For 8 crystals that contain germanium, densities of states near the Fermi level were computed using AM05 in SIESTA 5.4.2, and the results are collected below. Before these calculations, all structures had been relaxed using r2SCAN. The column for mean atomic mass is taken from the formula of each crystal.

```
crystal      structure  DOS within 0.2 eV of the Fermi level (states/eV per atom)  mean atomic mass (u)
HfTa2Nb2Ge5        R3m                                                      0.499                108.94
CoNiGe2         Pmn2_1                                                      0.378                 65.72
NiPd3Pt2Ge3         Pm                                                      0.245                109.56
Si3Ge2SnC2        Cmm2                                                      0.201                 46.53
Si4GeSnC4         P3m1                                                      0.129                 35.17
Ge3Sn           P2_1/m                                                      0.101                 84.15
Si4GeC3           Amm2                                                      0.100                 27.63
Si4GeC            Imm2                                                      0.030                 32.83
```

Of all entries, HfTa2Nb2Ge5 has the highest density of states near the Fermi level (0.499 states/eV per atom) and Si4GeC the lowest (0.030 states/eV per atom). A higher mean atomic mass tends to come with a higher density of states near the Fermi level in this set.

Compare Ge3Sn with Si3Ge2SnC2. The mean atomic mass of Ge3Sn is 84.15 u, that of Si3Ge2SnC2 46.53 u, and yet the density of states near the Fermi level of Ge3Sn (0.101 states/eV per atom) is lower than that of Si3Ge2SnC2 (0.201 states/eV per atom). Averaged over the 4 crystals that contain carbon, the density of states near the Fermi level is 0.115 states/eV per atom, against 0.306 states/eV per atom for the rest.